Table of effective electron mass, mean nearest-neighbour distance, band gap and density for crystals of three elements

Listed below are 19 crystals of three elements together with their effective electron mass, mean nearest-neighbour distance, band gap and density, as obtained from calculations with r2SCAN in VASP.

| crystal | electron mass (mₑ) | mean nearest-neighbour distance (Å) | band gap (eV) | density (g/cm³) |
|---|---|---|---|---|
| ZnCd3Se4 (Pc) | 0.1 | 2.5552 | 1.181 | 5.5 |
| Pb2SeS (Pmn2_1) | 0.2 | 2.9690 | 0.690 | 7.7 |
| Mg2AsBr (R3m) | 0.2 | 2.5511 | 0.520 | 2.9 |
| Sn2SeO3 (R-3m) | 0.3 | 2.2030 | 2.096 | 5.9 |
| SrGe2O5 (P-1) | 0.3 | 1.8667 | 3.101 | 5.4 |
| SrGa2Se4 (Cccm) | 0.4 | 2.5300 | 2.231 | 4.7 |
| NaLiSe2 (P6_3/mmc) | 0.4 | 2.6779 | 0.756 | 3.5 |
| VIrSi (half-Heusler) | 0.4 | 2.4754 | 0.476 | 9.6 |
| Be3CdO4 (I-42m) | 0.4 | 1.7402 | 3.609 | 4.8 |
| MnSeO4 (Cmcm) | 0.5 | 1.7274 | 1.117 | 4.2 |
| LaAuO2 (P6_3/mmc) | 0.5 | 2.1138 | 2.899 | 7.9 |
| RbKSe3 (Cmc2_1) | 0.5 | 2.7865 | 1.008 | 3.7 |
| SnSiO4 (P6_3) | 0.6 | 1.6661 | 3.775 | 3.0 |
| Ca2ZnAs2 (I4/mmm) | 0.7 | 2.5471 | 0.534 | 3.5 |
| Sc2Hf2O7 (Fd-3m) | 0.7 | 2.0849 | 2.866 | 7.1 |
| SrZrO3 (Pnma) | 0.7 | 2.1867 | 4.260 | 5.4 |
| K3BiCl6 (Fm-3m) | 0.7 | 2.9697 | 4.490 | 2.5 |
| MgVSe2 (C2/m) | 1.0 | 2.6857 | 1.121 | 4.9 |
| ZrHf2O6 (P-3m1) | 1.1 | 2.1775 | 4.052 | 9.3 |

Of all crystals listed, VIrSi shows the highest density (9.6 g/cm³). At the other end of the range stands K3BiCl6, with 2.5 g/cm³. The density and the mean nearest-neighbour distance do not appear to be related in any systematic way for these crystals. With a density of 5.5 g/cm³, ZnCd3Se4 is nearly matched by SrGe2O5 (5.4 g/cm³) in this respect, yet the mean nearest-neighbour distance differs markedly, being 2.5552 Å for ZnCd3Se4 and 1.8667 Å for SrGe2O5.